Using MACE-MPA-0 in MACE, we calculated the maximum shift of a host atom and outward shift of the neighbours of 10 point defects in crystals that contain nitrogen, and the results are listed below.

\begin{tabular}{lrrrr}
\hline
crystal & crystal structure & defect & max. shift of a host atom (Å) & mean outward shift of neighbours (Å) \\
\hline
Ti2CN & Amm2 & N vacancy (site 2 of 3), cell of 23 atoms & 0.09 & 0.085 \\
In6P5N & C222 & In-on-P antisite (site 3 of 3), cell of 24 atoms & 0.15 & 0.128 \\
ScAl3In2N6 & P3m1 & Al vacancy (site 1 of 3), cell of 35 atoms & 0.45 & 0.322 \\
GaIn3N4 & Pm & Ga vacancy, cell of 31 atoms & 0.44 & 0.305 \\
MgGa2GeN4 & I-4 & Mg vacancy, cell of 39 atoms & 0.08 & 0.079 \\
Hf3Ti3C2N4 & Cm & Ti vacancy (next to 3 C and 3 N), cell of 35 atoms & 0.13 & 0.108 \\
GaN & wurtzite & N vacancy, cell of 35 atoms & 0.10 & -0.095 \\
Y3Sc2InN6 & Pm & Y vacancy (site 3 of 3), cell of 23 atoms & 0.14 & 0.124 \\
AlGaAsN & R3m & Al vacancy, cell of 27 atoms & 0.47 & 0.467 \\
LiZnN & half-Heusler & N vacancy, cell of 47 atoms & 0.11 & 0.060 \\
\hline
\end{tabular}

In most cases, the crystals with a larger outward shift of the neighbours also show a larger maximum shift of a host atom. Exceptions exist. Take the N vacancy in Ti2CN: its outward shift of the neighbours, 0.085 Å, is larger than that of the N vacancy in LiZnN, 0.060 Å. Yet its maximum shift of a host atom, 0.09 Å, is smaller than that of the N vacancy in LiZnN, 0.11 Å. Another pair that does not follow the trend is the Mg vacancy in MgGa2GeN4 and the N vacancy in GaN. The larger outward shift of the neighbours belongs to the Mg vacancy in MgGa2GeN4, 0.079 Å against -0.095 Å, but the Mg vacancy in MgGa2GeN4 has the smaller maximum shift of a host atom, 0.08 Å against 0.10 Å.